For 14 crystals of three elements, the formation energy and net spin moment per atom were calculated in SIESTA at the PBEsol level and are listed below.

| crystal | structure | formation energy (eV/atom) | net moment per atom (μB) |
|---|---|---|---|
| HfVF6 | Fm-3m | -3.430 | 0.4 |
| ZnCuF4 | Cmmm | -1.949 | 0.2 |
| Hf2VN3 | P2/m | -1.898 | 0.2 |
| Cd5CuO6 | P31m | -1.001 | 0.1 |
| Li2VSe2 | I222 | -0.806 | 0.5 |
| FeNiB | Ima2 | -0.326 | 0.7 |
| Fe5Co4Pt | P4/mmm | -0.058 | 2.1 |
| NiMoSi | half-Heusler | 0.002 | 0.4 |
| MnFeNi2 | Imm2 | 0.004 | 0.0 |
| Mn3FeNi4 | P4/mmm | 0.038 | 2.0 |
| Fe2PSe5 | I4_1/amd | 0.166 | 0.0 |
| CrFeTe2 | Pmmn | 0.172 | 1.3 |
| CrMoSb4 | P2/m | 0.184 | 0.0 |
| CoCu4Ru | R-3m | 0.982 | 0.5 |

Of the crystals in the table, 6 contain iron. Their mean net spin moment per atom is 1.0 μB, compared with 0.3 μB for the remainder. Net spin moment per atom and formation energy do not appear to be related in any clear way here.